For 11 crystals of the WC type that contain hafnium I have computed the lattice parameter c, density and mean nearest-neighbour distance with PET-OMat-S, using UPET. The results are collected in the table below. Note that only the mean atomic mass is not calculated here: it is determined by the formula.

```
crystal,c (Å),mean atomic mass (u),density (g/cm³),mean nearest-neighbour distance (Å)
LiHf,5.4923,92.7,7.41,2.956
HfC,2.9044,95.3,12.04,2.365
HfN,2.9062,96.2,13.33,2.300
MgHf,5.5032,101.4,7.64,3.041
HfAl,4.8265,102.7,8.69,2.992
HfS,3.4419,105.3,10.20,2.606
HfV,4.6366,114.7,10.40,2.901
HfGa,4.6662,124.1,10.59,2.942
HfSe,3.6189,128.7,10.99,2.722
ZrHf,5.1155,134.9,9.78,3.160
LuHf,5.2548,176.7,11.64,3.255
```

By and large, lattice parameter c and mean nearest-neighbour distance move in the same direction in this table. I note an exception in LiHf and ZrHf. Although LiHf has a larger lattice parameter c (5.4923 Å) than ZrHf (5.1155 Å), its mean nearest-neighbour distance of 2.956 Å is smaller than the 3.160 Å found for ZrHf. The lattice parameter c ranges from 2.9044 Å for HfC to 5.5032 Å for MgHf.